Here we look at 7 crystals that contain aluminium. Their volume per atom, Fermi velocity and minimum optical phonon frequency, given in the table, come from calculations with r2SCAN carried out in the unnamed plane-wave code.

\begin{tabular}{lrrrr}
\hline
crystal & structure & volume per atom (Å³) & mean Fermi velocity (×10⁵ m/s) & min. optical phonon at Γ (cm⁻¹) \\
\hline
AlGaSbN & Pmm2 & 18.5 & 7.99 & 100.49 \\
NbAlW & P-6m2 & 16.7 & 4.56 & -225.85 \\
AlAu2 & I4/mmm & 16.4 & 12.27 & 86.72 \\
Ti2AlGa & Pmmm & 15.7 & 3.72 & 153.94 \\
TiAlIr & I4mm & 14.9 & 2.60 & 181.88 \\
AlRh & WC type & 14.0 & 5.35 & 225.72 \\
AlCo2Mo & P4/mmm & 11.9 & 4.59 & 174.10 \\
\hline
\end{tabular}

There is a general tendency for the minimum optical phonon frequency to be lower in crystals whose volume per atom is larger, even if not every pair follows it. One exception is AlGaSbN compared with NbAlW. Its volume per atom of 18.5 Å³ exceeds the 16.7 Å³ of NbAlW, while its minimum optical phonon frequency of 100.49 cm⁻¹ is higher than the −225.85 cm⁻¹ of NbAlW.

Some of the phonon frequencies listed in the table are negative. These are imaginary frequencies written with a minus sign, and their presence means that the structure, as given, is not stable.